The band gaps of crystals that contain aluminium, calculated

Calculated values of band gaps follow for 15 crystals that contain aluminium. Method: HSE06. Program: VASP 6.6.1. Crystal structures were relaxed with PBEsol before these calculations. Mean atomic mass is taken from the formula rather than calculated. Not all of these crystals need be possible to make. Some of them exist only on paper, and calculations like these cannot tell which.

| crystal | structure | band gap (eV) | mean atomic mass (u) |
|---|---|---|---|
| CaAlSiH | P3m1 | 0.7 | 24 |
| Al6AsN5 | Pm | 0.0 | 26 |
| Sc3AlN4 | Pm-3m | 1.4 | 27 |
| Al2SnO5 | Pnma | 4.4 | 32 |
| MgTiAlInN4 | P3m1 | 1.3 | 34 |
| Al2Ni | Immm | 0.0 | 38 |
| Al3B2As3P2 | Imm2 | 1.1 | 39 |
| Al2AsP | Ima2 | 1.9 | 40 |
| Ti3Al | P6_3/mmc | 0.0 | 43 |
| TaAlO4 | I-4m2 | 3.7 | 45 |
| SrLaAlO4 | I4mm | 4.6 | 45 |
| Lu4ScAl2GaO12 | R3 | 5.7 | 53 |
| AlGaSbP | Cm | 1.2 | 62 |
| AlInSbN | P3m1 | 0.0 | 69 |
| Al3GaSb4 | Amm2 | 1.3 | 80 |

The band gap and the mean atomic mass appear unrelated across this table. The 4 crystals that contain oxygen have a mean band gap of 4.6 eV. The others average 0.8 eV.